Please find below the band gap and Young's modulus of 8 crystals that contain calcium, which I calculated with LDA in the unnamed plane-wave code.

| crystal | structure | band gap (eV) | Young's modulus (GPa) |
|---|---|---|---|
| CaSiF6 | Fm-3m | 7.44 | 80.8 |
| Ca2WMoO8 | I-4 | 3.58 | 88.1 |
| CaMoO4 | I4_1/a | 3.35 | 101.1 |
| Ba2SrCaTi4O12 | I4/mmm | 1.84 | 288.7 |
| CaSeS | Cc | 0.68 | 64.1 |
| CaCoNiSn2 | I-4m2 | 0.00 | 52.4 |
| CaHfNi2C2 | P-4m2 | 0.00 | 165.1 |
| BaCaTiRuO6 | Pmmm | 0.00 | 242.1 |

At 288.7 GPa, the Young's modulus of Ba2SrCaTi4O12 is the highest in the table. That of CaCoNiSn2, at 52.4 GPa, is the lowest. There is no evident connection between the band gap and the Young's modulus among these crystals. Taking separately the 4 crystals that contain oxygen, I find a mean Young's modulus of 180.0 GPa, compared with 90.6 GPa for the other crystals. Measured band gaps are usually larger than those obtained with LDA.